This brief covers 6 crystals that contain tin. The volume per atom, effective electron mass and elastic constant C11 in the table come from my optB88-vdW calculations in CP2K. I took the mean atomic mass from the formula, not from the calculations.

| crystal | volume per atom (Å³) | electron mass (mₑ) | mean atomic mass (u) | C11 (GPa) |
|---|---|---|---|---|
| HfSnS4 (P-3m1) | 22.95 | 0.469 | 70.91 | 136.3 |
| SnBiSbTe4 (R3m) | 35.42 | 0.126 | 137.12 | 66.5 |
| PtSnS4 (P-3m1) | 21.24 | 0.417 | 73.67 | 155.7 |
| SiSn (zinc blende) | 28.36 | 0.024 | 73.40 | 89.2 |
| SrSnO3 (cubic perovskite) | 13.99 | 0.157 | 50.87 | 265.8 |
| SnC (zinc blende) | 16.81 | 0.098 | 65.36 | 190.7 |

Each crystal's place in the order by volume per atom mirrors its place in the order by elastic constant C11.